Here 7 single layers that contain sulfur are set side by side by their ionisation energy and energy above the bulk. Every value was computed with rev-vdW-DF2 using Quantum ESPRESSO 7.5.

<table>
<tr><th>crystal</th><th>ionisation energy (eV)</th><th>energy above the bulk (J/m²)</th></tr>
<tr><td>HfS2</td><td>7.089</td><td>0.293</td></tr>
<tr><td>TiS2</td><td>6.945</td><td>0.351</td></tr>
<tr><td>ZrS2</td><td>6.574</td><td>0.323</td></tr>
<tr><td>WS3</td><td>5.942</td><td>0.305</td></tr>
<tr><td>Al2Ge2S5</td><td>5.640</td><td>0.306</td></tr>
<tr><td>PdPtSe2S2</td><td>5.458</td><td>0.386</td></tr>
<tr><td>GeSnS2</td><td>5.036</td><td>0.536</td></tr>
</table>

In most cases, the crystals with the higher energy above the bulk turn out to be the ones with the lower ionisation energy. Not every crystal follows suit. Although TiS2 exceeds WS3 in energy above the bulk, with 0.351 J/m² against 0.305 J/m², its ionisation energy of 6.945 eV is higher than that of WS3, which is 5.942 eV. At one end of the range stands HfS2, whose ionisation energy of 7.089 eV is the highest here. At the other end is GeSnS2, with 5.036 eV.